### The elastic constant C13, Poisson's ratio, maximum zone-centre phonon frequency without LO shift and elastic constant C33 of crystals that contain zinc

For 6 crystals that contain zinc, the elastic constant C13, Poisson's ratio, maximum zone-centre phonon frequency without LO shift and elastic constant C33 were calculated with HISS using the unnamed plane-wave code, and the results are given in the following table.

| crystal | structure | C13 (GPa) | Poisson's ratio | max. phonon at Γ, no LO shift (cm⁻¹) | C33 (GPa) |
|---|---|---|---|---|---|
| ZnCd3Te4 | P3m1 | 28.2 | 0.33 | 184.9 | 83.6 |
| Zn2AlAgTe4 | I-42m | 40.9 | 0.30 | 323.8 | 69.9 |
| Zn2AlAuTe4 | I-42m | 44.3 | 0.30 | 324.6 | 76.6 |
| NaZn2AlTe4 | I-42m | 34.6 | 0.34 | 324.8 | 52.1 |
| Zn2SiSnO6 | R3 | 155.3 | 0.29 | 820.7 | 361.1 |
| HfZn2SiO6 | R3 | 152.5 | 0.29 | 840.6 | 299.9 |

The elastic constant C13 and the Poisson's ratio generally moved in opposite directions: a higher elastic constant C13 mostly went with a lower Poisson's ratio. One exception was NaZn2AlTe4, whose elastic constant C13 of 34.6 GPa was higher than the 28.2 GPa of ZnCd3Te4, while its Poisson's ratio, 0.34, was higher than that of ZnCd3Te4, 0.33.